# Results for crystals of space group R-3m, elastic constant C11 and minimum optical phonon frequency

The table lists 10 crystals of space group R-3m. For each, the elastic constant C11 and minimum optical phonon frequency come from vdW-DF-cx calculations run in SIESTA.

```
crystal,C11 (GPa),min. optical phonon at Γ (cm⁻¹)
ScInN2,375,138.6
Cu3AgO2,113,60.7
Sb2S3,102,62.2
Sb2Se3,90,57.3
Sb2Te3,86,48.9
CaZnTe2,79,69.2
Ba2CuO2F,78,45.7
HgPbTe2,69,49.3
Cd2I3Cl,46,42.6
K5ICl4,28,39.8
```

ScInN2 has the highest elastic constant C11 in the table (375 GPa). The lowest elastic constant C11 belongs to K5ICl4 (28 GPa). There is a tendency for the elastic constant C11 to be higher in crystals whose minimum optical phonon frequency is higher. Compare CaZnTe2 with Cu3AgO2: minimum optical phonon frequency 69.2 cm⁻¹ against 60.7 cm⁻¹, elastic constant C11 79 GPa against 113 GPa. The minimum optical phonon frequency of CaZnTe2 is higher, and still its elastic constant C11 is lower. The elastic constant C11 decreases step by step along Sb2S3 102 GPa, Sb2Se3 90 GPa, Sb2Te3 86 GPa, where only one element moves down a group.